The table below gives the elastic constant C13 and Young's modulus for 10 crystals that contain tin, all of them calculated with PET-OMAD-S in UPET.

```
crystal	C13 (GPa)	Young's modulus (GPa)
AuPdSn (I4/mmm)	97.5	83.14
CuAuSn (I4/mmm)	85.3	81.86
Cu2GeSnP4 (I-4)	75.7	56.20
CaHfAu2Sn4 (P4/mmm)	54.9	68.71
Sn2PbSe2S (P3m1)	45.3	61.03
Ge4SnPb4C (R3m)	28.5	48.11
SiSn9 (R3m)	27.6	47.61
NaSnAs (P6_3mc)	15.9	40.15
CsSnBrCl2 (P4/mmm)	8.1	25.55
GeSn4Te5 (I4)	-0.8	51.43
```

I observe a general tendency for the Young's modulus to be higher in crystals whose elastic constant C13 is higher, with some exceptions. The trend breaks down for SiSn9 relative to GeSn4Te5. Its elastic constant C13 is higher, at 27.6 GPa against -0.8 GPa, but its Young's modulus is lower, at 47.61 GPa against 51.43 GPa. Averaged over the 3 crystals that contain gold, the Young's modulus is 77.90 GPa. For the other crystals the mean is 47.15 GPa.